Computed band gap and volume per atom for a set of crystals that contain scandium

We calculated the band gap and volume per atom of 9 crystals that contain scandium at the SCAN level with VASP. The values are listed in the table below.

| crystal | structure | band gap (eV) | volume per atom (Å³) |
|---|---|---|---|
| Sc2GeTe | R-3m | 0.000 | 23.3 |
| LiScO2 | I4_1/amd | 4.503 | 10.1 |
| ScTa | P4/mmm | 0.000 | 19.7 |
| MgSc2O4 | spinel | 4.436 | 11.9 |
| ScAlN2 | P-4m2 | 2.458 | 12.3 |
| ScH2F | P4/mmm | 2.661 | 15.0 |
| ScInN2 | P-4m2 | 1.562 | 15.0 |
| ThScAs2 | P4/mmm | 0.000 | 24.4 |
| Th3ScAs4 | Pm-3m | 0.000 | 25.8 |

Crystals with a larger volume per atom generally have a smaller band gap, although the trend is not without exceptions. ScH2F and ScAlN2 provide a counterexample. The volume per atom of ScH2F is larger (15.0 Å³ against 12.3 Å³), but the band gap of ScH2F is larger (2.661 eV against 2.458 eV). Across the table, the volume per atom is largest for Th3ScAs4 (25.8 Å³) and smallest for LiScO2 (10.1 Å³).